# Results for sheets that contain titanium: work function and density of states near the Fermi level

The table lists the work function and density of states near the Fermi level of 6 sheets that contain titanium, calculated with LDA in CP2K 2026.2. The crystal structures were relaxed with PBE+D3(BJ) before these calculations.

```
crystal           form  work function (eV)  DOS within 0.2 eV of the Fermi level (states/eV per atom)
TiBr3     single layer                 5.3                                                      0.752
TiTe2         4 layers                 5.1                                                      0.482
TiSnSe3S      3 layers                 5.9                                                      0.232
TiClO         2 layers                 5.5                                                      0.514
TiSe2         3 layers                 5.5                                                      0.300
Ti5AlI2   single layer                 3.9                                                      1.020
```

Of the crystals in the table, Ti5AlI2 has the highest density of states near the Fermi level, at 1.020 states/eV per atom, and TiSnSe3S has the lowest density of states near the Fermi level, at 0.232 states/eV per atom. In general, a higher density of states near the Fermi level goes with a smaller work function in this table. The tendency does not hold for TiBr3 and TiTe2. Although TiBr3 has a higher density of states near the Fermi level (0.752 states/eV per atom against 0.482 states/eV per atom), its work function is larger (5.3 eV against 5.1 eV).